Table of shear modulus and volume per atom: crystals that contain sodium

Below are the shear modulus and volume per atom of 8 crystals that contain sodium, as calculated using LDA in GPAW.

| crystal | structure | shear modulus (GPa) | volume per atom (Å³) |
|---|---|---|---|
| NaCuSe | P4/nmm | 24.36 | 17.6 |
| NaNbSeS | P-6m2 | 51.65 | 18.1 |
| Na4MgZn3As4 | I-42m | 25.13 | 19.7 |
| Na2MgZnAs2 | P-4m2 | 25.22 | 20.2 |
| Na4Mg3ZnAs4 | I-42m | 23.33 | 21.0 |
| NaCdP | P6_3mc | 17.85 | 23.9 |
| Na3BiSe4 | I-43m | 5.55 | 24.3 |
| NaSnAs | P6_3mc | 19.12 | 25.8 |

- For shear modulus, the extremes are NaNbSeS at 51.65 GPa and Na3BiSe4 at 5.55 GPa, the former being the highest and the latter the lowest in the table.
- The data suggest that the shear modulus is generally lower for crystals with a larger volume per atom.
- Na2MgZnAs2 and NaCuSe are an exception: the volume per atom of Na2MgZnAs2 is larger (20.2 Å³ against 17.6 Å³), but its shear modulus of 25.22 GPa is higher than that of NaCuSe (24.36 GPa).

Volumes from LDA tend to be a little below measured values, so the densities come out slightly high. The calculations do not indicate which of these crystals can be made. Some have so far been described only on paper.